Crystals of three elements: Fermi velocity and density of states near the Fermi level

We start from a table of 7 crystals of three elements. The columns give the Fermi velocity and density of states near the Fermi level, which were obtained from PBEsol calculations run in ABINIT. The atomic positions and cell shapes were taken from a relaxation with LDA. One column is different: the mean atomic mass is simply taken from the formula of each crystal.

| crystal | structure | mean Fermi velocity (×10⁵ m/s) | mean atomic mass (u) | DOS within 0.2 eV of the Fermi level (states/eV per atom) |
|---|---|---|---|---|
| TiCo2Bi | Heusler | 1.6 | 93.68 | 1.3 |
| CdCuO2 | P3m1 | 1.9 | 51.99 | 0.7 |
| CuHgO2 | P3m1 | 2.0 | 74.03 | 0.8 |
| ZnCuO2 | P3m1 | 2.2 | 40.23 | 0.6 |
| TiCo2Sn | Heusler | 2.6 | 71.11 | 0.5 |
| MgCuO2 | P-6m2 | 3.1 | 29.96 | 0.4 |
| AuHgPd2 | Heusler | 8.1 | 152.60 | 0.3 |

Here the two properties run against each other: where the density of states near the Fermi level is higher, the Fermi velocity is usually lower. A departure from this is found for CuHgO2 and CdCuO2. Although the density of states near the Fermi level of CuHgO2 is higher (0.8 states/eV per atom versus 0.7 states/eV per atom), its Fermi velocity is higher (2.0 ×10⁵ m/s versus 1.9 ×10⁵ m/s). If we sort by density of states near the Fermi level, TiCo2Bi comes out on top with 1.3 states/eV per atom and AuHgPd2 ends up last with 0.3 states/eV per atom.